The table below contains 17 films with (110) faces. For each of them it gives the mean nearest-neighbour distance and surface energy, which were calculated with PET-OMat-S using UPET.

```
crystal	crystal structure	film	mean nearest-neighbour distance (Å)	surface energy (J/m²)
WSiGe(110)	P4/mmm	9.2 Å	2.58	1.71
CdS(110)	zinc blende	4.2 Å	2.48	0.29
Li3Sb(110)	Fm-3m	18.5 Å	2.76	0.54
Al2CoPtRu2(110)	P4mm	8.2 Å	2.47	1.81
Nb(110)	bcc	9.3 Å	2.77	1.99
HfTiSi4(110)	F222	4.2 Å	2.46	1.79
GaAs(110)	zinc blende	16.3 Å	2.48	0.55
FeNiPtMo(110)	P4mm	7.6 Å	2.50	2.30
ZnSe(110)	zinc blende	10.1 Å	2.44	0.31
Al7Co(110)	P2/m	12.1 Å	2.58	0.73
LaMgAlAu(110)	F-43m	12.7 Å	2.95	0.70
TiRu(110)	CsCl type	10.9 Å	2.62	2.52
Ni4W(110)	I4/m	12.0 Å	2.51	2.59
NiPd(110)	P4/mmm	11.5 Å	2.59	1.77
Y2ZnPt(110)	P4/mmm	10.1 Å	2.91	0.94
CsTlICl(110)	P4mm	14.1 Å	3.19	0.06
FePt(110)	P4/mmm	11.4 Å	2.63	2.23
```

Comparing the mean nearest-neighbour distance with the surface energy across the table, no clear pattern appears. The largest mean nearest-neighbour distance in the table belongs to CsTlICl(110), at 3.19 Å. The smallest belongs to ZnSe(110), at 2.44 Å.